Elastic constant C12, elastic constant C44, elastic constant C33 and minimum optical phonon frequency across crystals of space group P4/mmm, as calculated

VASP calculations at the LDA level supplied the elastic constant C12, elastic constant C44, elastic constant C33 and minimum optical phonon frequency of the 11 crystals of space group P4/mmm collected here.

```
crystal,C12 (GPa),C44 (GPa),C33 (GPa),min. optical phonon at Γ (cm⁻¹)
Li5InTeN2,33,15.59,150,103.24
Pb2SeS,66,18.43,156,24.98
Sn2SeS,69,16.13,159,-57.89
Li5ScTeN2,34,20.61,160,108.26
Li5GaTeN2,17,14.94,163,83.78
Li5AlTeN2,19,18.17,170,106.06
Al2CoCu,131,128.75,197,158.70
NaInO,35,40.91,260,90.73
Ba2TaAlO6,113,132.01,266,111.67
Al5AgWMo,165,95.10,299,43.01
NiIr3,194,246.61,480,109.60
```

Across the table, elastic constants C12 run from 17 GPa for Li5GaTeN2 to 194 GPa for NiIr3. In most rows, elastic constant C44 and elastic constant C12 move together: a higher elastic constant C44 usually comes with a higher elastic constant C12. The rule does not hold for every pair. Li5ScTeN2 has a higher elastic constant C44 than Sn2SeS (20.61 GPa against 16.13 GPa), yet a lower elastic constant C12 (34 GPa against 69 GPa). A mean elastic constant C12 of 26 GPa for the 4 crystals that contain lithium stands against 110 GPa for all the others. In the table, negative phonon frequencies stand for imaginary ones. An imaginary frequency means the structure is not stable in this form.